Calculations with PET-OMat-S, run in UPET 0.3.1, supply the outward shift of the neighbours, maximum shift of a host atom and defect formation energy of the 11 tellurium vacancies in the table.

| crystal | crystal structure | defect | mean outward shift of neighbours (Å) | max. shift of a host atom (Å) | defect formation energy (eV) |
|---|---|---|---|---|---|
| CrAgTe2 | R3m | Te vacancy (4-fold site), cell of 27 atoms | 0.130 | 0.200 | 2.4 |
| CsTeSeO6 | Imma | Te vacancy, cell of 35 atoms | 0.119 | 0.313 | 7.7 |
| Sc6GaTe2 | P-62m | Te vacancy, cell of 26 atoms | −0.007 | 0.220 | 3.9 |
| Bi4Te5Se | – | Te vacancy (site 2 of 3), sheet, cell of 19 atoms | −0.033 | 0.135 | 1.4 |
| BiSbTe2Se | – | Te vacancy (next to 1 Bi and 2 Sb), sheet, cell of 19 atoms | −0.101 | 0.242 | 1.5 |
| Sb4Te3S3 | – | Te vacancy (site 2 of 3), sheet, cell of 19 atoms | −0.125 | 0.690 | 1.3 |
| Bi3SbTe3Se3 | – | Te vacancy (next to 5 Bi and 1 Sb), sheet, cell of 19 atoms | −0.157 | 0.317 | 1.7 |
| BiSbTe3 | – | Te vacancy (next to 4 Bi and 2 Sb), sheet, cell of 19 atoms | −0.164 | 0.321 | 1.8 |
| KInTe2 | I4/mcm | Te vacancy, cell of 31 atoms | −0.237 | 0.354 | 1.8 |
| Mg3Cu2As2Te | P4/mmm | Te vacancy, cell of 31 atoms | −0.239 | 0.453 | 2.0 |
| MgZn2Te3 | P-4m2 | Te vacancy (site 1 of 4), cell of 23 atoms | −0.244 | 1.222 | 2.9 |

- Of all entries, the Te vacancy in MgZn2Te3 shows the largest maximum shift of a host atom (1.222 Å), while the Te vacancy in Bi4Te5Se shows the smallest (0.135 Å).
- A larger outward shift of the neighbours usually goes with a smaller maximum shift of a host atom, although the trend is not strict.
- The Te vacancy in CsTeSeO6 and the Te vacancy in Bi4Te5Se run against this trend: the Te vacancy in CsTeSeO6 has the larger outward shift of the neighbours (0.119 Å against −0.033 Å), yet its maximum shift of a host atom is larger, 0.313 Å against 0.135 Å.

The defect energies refer to neutral defects, with atoms exchanged with the pure elements.